Below are the lattice parameter c and minimum optical phonon frequency of 12 crystals with the hcp structure. The calculations used PET-OMat-S as implemented in UPET 0.3.1.

| crystal | c (Å) | min. optical phonon at Γ (cm⁻¹) |
|---|---|---|
| Ni | 4.0729 | 130.8 |
| Cu | 4.1904 | 101.7 |
| Os | 4.3540 | 158.9 |
| Rh | 4.3898 | 133.5 |
| Ir | 4.4449 | 108.8 |
| Pd | 4.6122 | 71.4 |
| Pt | 4.6576 | 36.1 |
| W | 4.9752 | 10.9 |
| Hf | 5.0583 | 73.2 |
| Y | 5.6772 | 77.2 |
| Gd | 5.7581 | 63.0 |
| La | 6.2078 | 14.0 |

There is a tendency for the minimum optical phonon frequency to be lower when the lattice parameter c is larger. The tendency does not hold for Y and Pt. Although Y has a larger lattice parameter c (5.6772 Å against 4.6576 Å), its minimum optical phonon frequency of 77.2 cm⁻¹ is higher than the 36.1 cm⁻¹ of Pt. W and Hf share almost the same lattice parameter c (4.9752 Å and 5.0583 Å). The minimum optical phonon frequency still differs clearly, 10.9 cm⁻¹ for W against 73.2 cm⁻¹ for Hf. The lattice parameter c ranges from 4.0729 Å for Ni to 6.2078 Å for La.